## Results for point defects in crystals that contain copper, outward shift of the neighbours, maximum shift of a host atom and maximum gap near the Fermi level

I calculated the outward shift of the neighbours, maximum shift of a host atom and maximum gap near the Fermi level of 9 point defects in crystals that contain copper with r2SCAN in VASP. The results are in the table.

```
crystal     crystal structure                                      defect  mean outward shift of neighbours (Å)  max. shift of a host atom (Å)  max. gap near the Fermi level (eV)
KCuH3                  I4/mcm                Cu vacancy, cell of 29 atoms                                  0.61                            1.0                                 1.1
MgCuP                    Pnma                Mg vacancy, cell of 23 atoms                                  0.00                            0.1                                 0.4
Cu3PSe4                Pmn2_1  Se vacancy (site 3 of 3), cell of 31 atoms                                  0.39                            0.7                                 0.4
Rb3CuO2                P2_1/c   O vacancy (7-fold site), cell of 23 atoms                                 −0.08                            0.2                                 1.2
ZnCu2O4                I4_1/a         Cu-on-Zn antisite, cell of 28 atoms                                 −0.07                            0.2                                 0.4
Cu2O                    Pn-3m                Cu vacancy, cell of 23 atoms                                 −0.11                            0.1                                 0.8
CuI               zinc blende                 I vacancy, cell of 31 atoms                                  2.38                            2.4                                 0.3
InCuO2                   R-3m         Cu-on-In antisite, cell of 28 atoms                                 −0.08                            0.1                                 0.5
CdCu2GeSe4              I-42m                Se vacancy, cell of 31 atoms                                  0.39                            0.8                                 0.4
```

The outward shift of the neighbours is largest for the I vacancy in CuI (2.38 Å) and smallest for the Cu vacancy in Cu2O (−0.11 Å). There is a tendency for the outward shift of the neighbours to be larger in crystals whose maximum shift of a host atom is larger. The O vacancy in Rb3CuO2 and the Mg vacancy in MgCuP go against this. The maximum shift of a host atom of the O vacancy in Rb3CuO2 is larger (0.2 Å against 0.1 Å), but its outward shift of the neighbours is smaller (−0.08 Å against 0.00 Å). Averaged over the 4 crystals that contain oxygen, the outward shift of the neighbours is −0.09 Å, against 0.75 Å for the rest.